For 17 crystals that contain ruthenium, we collect here the elastic constant C13 and formation energy as obtained from MACE-MPA-0 calculations carried out in MACE.

| crystal | C13 (GPa) | formation energy (eV/atom) |
|---|---|---|
| Ca2LaRuO6 (R-3) | 73.24 | -2.52 |
| HfRuPb2O6 (P4/mmm) | 116.27 | -1.89 |
| Pd3RuSi3Ge (R3) | 66.82 | -0.45 |
| Ti2RuMo (P4/mmm) | 96.17 | -0.43 |
| Co3Ru2Si10 (R-3m) | 143.76 | -0.39 |
| CoRuSi4 (P4/mmm) | 161.06 | -0.38 |
| NiPdRu2Si2 (P-6m2) | 188.76 | -0.31 |
| Ta4CoRuMo2 (R-3m) | 202.55 | -0.27 |
| Co4PtRu2Si2Ge2 (P3m1) | 134.94 | -0.24 |
| V7Ru (I4/mmm) | 150.19 | -0.18 |
| TiCo3Ru3Mo (P4mm) | 192.12 | -0.11 |
| PtRu7 (P-6m2) | 183.67 | 0.02 |
| NiRu5 (P-6m2) | 169.08 | 0.06 |
| Co8RhRu (P3m1) | 112.04 | 0.07 |
| FeRu (P4/nmm) | 179.91 | 0.13 |
| Co3NiRu4 (P4/mmm) | 248.87 | 0.32 |
| Co4NiRu5 (P4/mmm) | 246.51 | 0.32 |

In most cases, a crystal with a higher elastic constant C13 than another also has a higher formation energy. Not every pair follows this pattern. Although NiPdRu2Si2 has a higher elastic constant C13 than Co8RhRu, 188.76 GPa versus 112.04 GPa, its formation energy of -0.31 eV/atom is lower than that of Co8RhRu, which is 0.07 eV/atom.